**Point defects in crystals that contain gold and their calculated distance to the site's neighbours, change in volume per atom, maximum gap near the Fermi level and maximum atomic spin moment**

For 6 point defects in crystals that contain gold, the distance to the site's neighbours, change in volume per atom, maximum gap near the Fermi level and maximum atomic spin moment listed in the table are results of calculations carried out with VASP at the PBEsol level.

```
crystal     crystal structure                      defect  mean distance to neighbours (Å)  change in volume (%)  max. gap near the Fermi level (eV)  max. spin moment of an atom (μB)
SrAu2O4                I4_1/a  Rb-doped, cell of 28 atoms                            2.780                 2.923                               1.375                              0.06
Rb3Au3Sb2                R-3m  Pt-doped, cell of 32 atoms                            2.610                −0.086                               0.474                              0.22
Cs2AgAuCl6             I4/mmm  Se-doped, cell of 30 atoms                            2.441                 0.748                               0.746                              0.46
ScAuO2                   R-3m  Pb-doped, cell of 28 atoms                            2.438                 4.302                               2.244                              0.09
Na3AuS2                  R-3c                    12.5% As                            2.365                 1.900                               1.745                              0.28
LaAuO2                   R-3m                    14.3% Ni                            1.758                −1.439                               1.221                              0.85
```

On the whole, the maximum gap near the Fermi level and the change in volume per atom rise together: where the maximum gap near the Fermi level is larger, the change in volume per atom is usually larger too. A counterexample is provided by Na3AuS2 with 12.5% As, whose maximum gap near the Fermi level is larger than that of Rb-doped SrAu2O4 (1.745 eV against 1.375 eV) while its change in volume per atom is smaller (1.900 % against 2.923 %). Pt-doped Rb3Au3Sb2 has the smallest maximum gap near the Fermi level in the table, 0.474 eV, whereas that of Pb-doped ScAuO2, 2.244 eV, is the largest. The 3 crystals that contain oxygen have a mean maximum gap near the Fermi level of 1.613 eV, compared with 0.988 eV for the remainder.